Distance to the site's neighbours and change in volume per atom of point defects in crystals that contain arsenic

For 15 point defects in crystals that contain arsenic, the distance to the site's neighbours and change in volume per atom were calculated with PBE using GPAW and are given below.

| crystal | crystal structure | defect | mean distance to neighbours (Å) | change in volume (%) |
|---|---|---|---|---|
| GaIn2As3 | I-4m2 | 25% Sn | 2.7013 | 2.62 |
| GaBAs2 | P3m1 | 6.25% Te | 2.4058 | 2.06 |
| GaIn5As6 | Pm | 8.33% Se | 2.7644 | 1.36 |
| InAs | zinc blende | Se-doped, cell of 32 atoms | 2.7876 | 1.25 |
| Al2AsP | R3m | Te-doped, cell of 28 atoms | 2.6914 | 1.19 |
| In4Sb3As | P-43m | Se-doped, cell of 32 atoms | 2.8493 | 1.07 |
| Al3In3As5P | P3m1 | Ge-doped, cell of 36 atoms | 2.5775 | 0.98 |
| MgCuAs | P4/nmm | Pt-doped, cell of 24 atoms | 2.7762 | 0.88 |
| In2AsP | P3m1 | Sn-doped, cell of 36 atoms | 2.6530 | 0.61 |
| AlGaSbAs | R3m | Si-doped, +0.8% biaxial strain in the (0001) plane, cell of 28 atoms | 2.4774 | 0.24 |
| Cu3AsSe4 | I-42m | W-doped, cell of 32 atoms | 2.3847 | 0.02 |
| GaAlAs2 | C2 | 11.1% Zn | 2.4701 | -0.27 |
| Ga3InAs4 | P-43m | 6.25% Si | 2.4680 | -0.49 |
| ZnGeAs2 | I-42d | P-doped, cell of 32 atoms | 2.3978 | -0.94 |
| GaAs | wurtzite | 5.56% C | 2.0768 | -3.46 |

Values of change in volume per atom extend from -3.46 %, calculated for GaAs with 5.56% C, up to 2.62 %, calculated for GaIn2As3 with 25% Sn. A general tendency is observed for the change in volume per atom and the distance to the site's neighbours to rise together. An exception is formed by GaBAs2 with 6.25% Te and Pt-doped MgCuAs: GaBAs2 with 6.25% Te has the larger change in volume per atom (2.06 % against 0.88 %), yet its distance to the site's neighbours is smaller (2.4058 Å against 2.7762 Å).